For 9 crystals of space group Fmmm, the density and volume per atom below were computed with PET-OMat-S using UPET 0.3.1. The mean atomic mass is not a calculated result but follows from the formula.

| crystal | density (g/cm³) | mean atomic mass (u) | volume per atom (Å³) |
|---|---|---|---|
| ReW2 | 19.39 | 185 | 15.814 |
| CoW2 | 16.63 | 142 | 14.200 |
| NaPdPb | 8.11 | 112 | 22.984 |
| Nb3Al7Pt2 | 7.34 | 71 | 16.164 |
| CuGe2 | 7.10 | 70 | 16.268 |
| MnFe4Co6Ni5 | 8.65 | 58 | 11.101 |
| Fe4Co | 8.19 | 56 | 11.451 |
| Rb2P3 | 2.62 | 53 | 33.507 |
| Al | 2.40 | 27 | 18.647 |

Rb2P3 has the largest volume per atom in the table, 33.507 Å³, and MnFe4Co6Ni5 the smallest, 11.101 Å³. In most pairs of crystals, the one with the larger volume per atom has the lower density.

ReW2 goes against this: its volume per atom is larger than that of MnFe4Co6Ni5 (15.814 Å³ against 11.101 Å³), yet its density is higher (19.39 g/cm³ against 8.65 g/cm³). ReW2 is denser than MnFe4Co6Ni5 despite its larger volume per atom, because its atoms are heavier on average (185 u against 58 u). NaPdPb and CuGe2 likewise run against the trend, since the volume per atom of NaPdPb is larger, 22.984 Å³ compared with 16.268 Å³, while its density is higher, 8.11 g/cm³ compared with 7.10 g/cm³. Mean atomic mass is 112 u for NaPdPb and 70 u for CuGe2. This difference is why NaPdPb is denser even with the larger volume per atom. Mean volume per atom: 12.251 Å³ for the 3 crystals that contain cobalt, 20.564 Å³ for the rest.